# Results for point defects in crystals that contain molybdenum: distance to the site's neighbours and maximum gap near the Fermi level

The following table lists 15 point defects in crystals that contain molybdenum together with their distance to the site's neighbours and maximum gap near the Fermi level, values that were obtained from r2SCAN+D3(BJ) calculations carried out in GPAW 26.7.0.

| crystal | crystal structure | defect | mean distance to neighbours (Å) | max. gap near the Fermi level (eV) |
|---|---|---|---|---|
| WMo3S8 | Imm2 | Cr-doped, cell of 24 atoms | 2.328 | 0.72 |
| WMoS4 | P-6m2 | V-doped, cell of 24 atoms | 2.356 | 0.84 |
| WMoSe2S2 | Pm | 25% P | 2.402 | 0.23 |
| MoS2 | R3m | Ta-doped, cell of 36 atoms | 2.435 | 0.74 |
| Mo2TeS3 | P3m1 | Nb-doped, cell of 24 atoms | 2.456 | 0.39 |
| Mo4Se5S3 | P3m1 | W-doped, cell of 36 atoms | 2.464 | 0.24 |
| Mo4TeSe3S4 | Pm | 25% Nb | 2.476 | 0.42 |
| MoSe2 | P6_3/mmc | Re-doped, cell of 24 atoms | 2.503 | 0.74 |
| MoSeS | P-3m1 | As-doped, cell of 36 atoms | 2.513 | 0.27 |
| Mo2TeSe3 | P3m1 | 12.5% Ta | 2.565 | 0.61 |
| Mo4SeS7 | P3m1 | 14.3% As | 2.618 | 0.45 |
| WMoTe2Se2 | P3m1 | Nb-doped, cell of 24 atoms | 2.658 | 0.24 |
| W3MoSeS7 | P3m1 | 4.76% Sb | 2.746 | 0.52 |
| Mo2Se3S | P3m1 | I-doped, cell of 24 atoms | 2.787 | 0.53 |
| Mo4Se7S | R3m | I-doped, cell of 24 atoms | 2.815 | 0.64 |

The maximum gap near the Fermi level offers little guidance as to the distance to the site's neighbours here, since the two show no clear connection across the table. Within this set, I-doped Mo4Se7S has the largest distance to the site's neighbours, at 2.815 Å, whereas Cr-doped WMo3S8 has the smallest distance to the site's neighbours, at 2.328 Å. The 11 crystals that contain selenium have a mean distance to the site's neighbours of 2.595 Å, while the remaining ones have a mean of 2.394 Å.